The table lists the change in volume per atom and distance to the site's neighbours of 11 point defects in crystals that contain carbon, calculated with PET-OMat-S+D3(BJ) in UPET 0.3.1.

\begin{tabular}{lrrrr}
\hline
crystal & crystal structure & defect & change in volume (\%) & mean distance to neighbours (Å) \\
\hline
Si5PbC6 & P3m1 & Al-doped, cell of 36 atoms & 1.0 & 2.0190 \\
GeC7 & P-43m & B-doped, cell of 64 atoms & -2.3 & 1.5996 \\
BaCO3 & C2/m & 25\% B & 1.7 & 1.3686 \\
C & diamond & Ga-doped, cell of 54 atoms & 3.3 & 1.8106 \\
AgBC4N4 & P-43m & Se-doped, cell of 40 atoms & 1.3 & 1.6518 \\
LiCSN & P6\_3mc & 25\% O & -2.9 & 1.2142 \\
Si4SnC5 & R3m & 25\% P & -0.7 & 1.8852 \\
Hf2Nb4C5 & C2 & V-doped, cell of 33 atoms & -1.0 & 2.1551 \\
SiC & P6\_3mc & 16.7\% Ge & 11.5 & 2.4146 \\
K2PtC2 & P-3m1 & 8.33\% B & 1.3 & 1.3910 \\
SiPbC2 & P3m1 & Al-doped, cell of 36 atoms & 0.7 & 2.1002 \\
\hline
\end{tabular}

The largest distance to the site's neighbours in the table belongs to SiC with 16.7% Ge, at 2.4146 Å, and the smallest to LiCSN with 25% O, at 1.2142 Å. The distance to the site's neighbours and the change in volume per atom show no clear relation in this table. Of the crystals, 4 contain silicon. Their mean distance to the site's neighbours is 2.1048 Å, compared with 1.5987 Å for the remainder.